Calculated net spin moments per atom of crystals of three elements

The following data cover 8 crystals of three elements. Their net spin moments per atom were calculated with r2SCAN+D3(BJ)-ATM, using the unnamed code. The structures used had previously been relaxed with PBEsol. The column of mean atomic mass follows directly from each formula rather than from the calculations.

\begin{tabular}{lrr}
\hline
crystal & net moment per atom (μB) & mean atomic mass (u) \\
\hline
Nb4VN5 (I4/mmm) & 0.17 & 49.26 \\
K4IrO4 (I4/m) & 0.33 & 45.85 \\
ErPt2Si2 (I4/mmm) & 0.57 & 122.72 \\
GaMo4S8 (F-43m) & 0.08 & 54.62 \\
GdPt2Si2 (I4/mmm) & 1.44 & 120.72 \\
TiVO4 (P-42\_1m) & 0.17 & 27.13 \\
BaVS3 (P6\_3/mmc) & 0.18 & 56.89 \\
Mg5CuO6 (Cm) & 0.08 & 23.42 \\
\hline
\end{tabular}

Although their mean atomic masses are almost equal, at 122.72 u and 120.72 u, ErPt2Si2 and GdPt2Si2 differ clearly in net spin moment per atom: 0.57 μB against 1.44 μB. Where the mean atomic mass is higher, the net spin moment per atom is generally larger too. One departure from the tendency involves GaMo4S8 and K4IrO4. Although GaMo4S8 has the higher mean atomic mass of the two, at 54.62 u against 45.85 u, its net spin moment per atom of 0.08 μB is smaller than the 0.33 μB of K4IrO4.